## Computed elastic constant C12, maximum atomic spin moment and longitudinal speed of sound across crystals of space group P4/mmm that contain nitrogen

Below are 9 crystals of space group P4/mmm that contain nitrogen. For each, the table gives elastic constant C12, maximum atomic spin moment and longitudinal speed of sound, calculated with PBEsol in the unnamed code.

| crystal | C12 (GPa) | max. spin moment of an atom (μB) | longitudinal speed of sound (km/s) |
|---|---|---|---|
| ZrRuN2 | 310 | 0.35 | 6.9 |
| VCrCN | 258 | 1.01 | 9.0 |
| ZrNbV2N4 | 249 | 0.39 | 8.3 |
| HfNbV2N4 | 234 | 0.41 | 7.4 |
| TiCrCN | 225 | 1.12 | 9.2 |
| ZrHfV2N4 | 220 | 0.73 | 7.4 |
| HfCrCN | 180 | 1.98 | 6.8 |
| ZrCrCN | 179 | 1.99 | 8.3 |
| Gd4BiSbN4 | 44 | 6.72 | 2.9 |

Crystals with a larger maximum atomic spin moment mostly have a lower elastic constant C12. The trend is not strict. VCrCN goes against this. Its maximum atomic spin moment is larger than that of HfNbV2N4, 1.01 μB against 0.41 μB. Yet its elastic constant C12 is higher: 258 GPa against 234 GPa.